# Notes on formation energy, Fermi velocity and maximum zone-centre phonon frequency without LO shift in crystals of three elements

Table of formation energy, Fermi velocity and maximum zone-centre phonon frequency without LO shift, calculated with PBEsol in the unnamed plane-wave code, covering 6 crystals of three elements.

```
crystal            formation energy (eV/atom)  mean Fermi velocity (×10⁵ m/s)  max. phonon at Γ, no LO shift (cm⁻¹)
IrRuSi2 (P4/mmm)                      −0.5200                            3.48                                   419
MnInNi2 (Heusler)                     −0.0718                            4.65                                   231
Ni2AsP (P-6m2)                        −0.3897                            5.56                                   315
Sc2PtIr (P4/mmm)                      −1.1061                            5.83                                   320
MgNi2Ge (Heusler)                     −0.3056                            5.92                                   331
NbW2Mo (Pmmm)                         −0.0790                            7.68                                   274
```

Where the formation energy is higher, the maximum zone-centre phonon frequency without LO shift tends to be lower. Compare IrRuSi2 with Sc2PtIr: IrRuSi2 has the higher formation energy (−0.5200 eV/atom against −1.1061 eV/atom) but the higher maximum zone-centre phonon frequency without LO shift (419 cm⁻¹ against 320 cm⁻¹). Range of formation energy: from −1.1061 eV/atom for Sc2PtIr up to −0.0718 eV/atom for MnInNi2.